This table holds electron affinity and band gap of 6 films that contain oxygen, all worked out by calculation in VASP 6.6.1 with HSEsol. Relaxation of the structures was done first, with LDA.

<table>
<tr><th>crystal</th><th>crystal structure</th><th>film</th><th>electron affinity (eV)</th><th>band gap (eV)</th></tr>
<tr><td>SiO2(001)</td><td>P4_12_12</td><td>5.2 Å</td><td>3.833</td><td>5.1</td></tr>
<tr><td>HfTiO4(100)</td><td>I-4m2</td><td>7.7 Å</td><td>3.242</td><td>4.7</td></tr>
<tr><td>Hf3TiO8(010)</td><td>Immm</td><td>10.0 Å</td><td>4.637</td><td>3.7</td></tr>
<tr><td>ScAlCu2O4(11-20)</td><td>P-3m1</td><td>7.5 Å</td><td>1.929</td><td>3.0</td></tr>
<tr><td>TaNO(001)</td><td>P2_1/c</td><td>5.1 Å</td><td>4.723</td><td>3.0</td></tr>
<tr><td>Mg2CdO3(10-10)</td><td>P-3m1</td><td>10.6 Å</td><td>3.766</td><td>0.4</td></tr>
</table>

Knowing the band gap of a crystal in this table says little about its electron affinity. Of the crystals listed, TaNO(001) has the largest electron affinity (4.723 eV). The smallest belongs to ScAlCu2O4(11-20) (1.929 eV).